The table summarizes PBE results from VASP for the density, band gap and maximum zone-centre phonon frequency without LO shift of 12 crystals that contain selenium.

\begin{tabular}{lrrrr}
\hline
crystal & structure & density (g/cm³) & band gap (eV) & max. phonon at Γ, no LO shift (cm⁻¹) \\
\hline
CdHSeCl & P6\_3mc & 3.858 & 1.7 & 2318 \\
Bi4TeSeO4 & C2/m & 9.187 & 0.0 & 400 \\
Li2CdSiSe4 & I-4 & 3.913 & 2.3 & 394 \\
LiBiSe3 & R-3c & 5.817 & 0.0 & 386 \\
LiPSe2 & Cc & 3.696 & 0.9 & 386 \\
AlGaAg2Se4 & I-4 & 5.114 & 0.6 & 329 \\
Zn5TeSeS3 & Imm2 & 4.631 & 1.0 & 300 \\
Mg2Cd2Te3Se & R3m & 4.545 & 0.7 & 289 \\
MgZnSe2 & R-3m & 5.100 & 0.3 & 259 \\
GaInTeSe & Ima2 & 5.559 & 0.0 & 244 \\
Hg5Te2Se2S & R3m & 7.418 & 0.0 & 229 \\
ZnNiSe2 & R-3m & 6.728 & 0.0 & 196 \\
\hline
\end{tabular}

Of all entries, Bi4TeSeO4 shows the highest density, 9.187 g/cm³, and LiPSe2 the lowest, 3.696 g/cm³. The density and the band gap tend to run counter to each other, with a higher density generally accompanied by a smaller band gap. Li2CdSiSe4 does not fit this tendency: its density is higher than that of LiPSe2 (3.913 g/cm³ against 3.696 g/cm³), yet its band gap is larger (2.3 eV against 0.9 eV). On average, the density comes to 4.105 g/cm³ for the 3 crystals that contain cadmium and to 5.917 g/cm³ for the others. As a rule, PBE gives band gaps that are smaller than the measured values.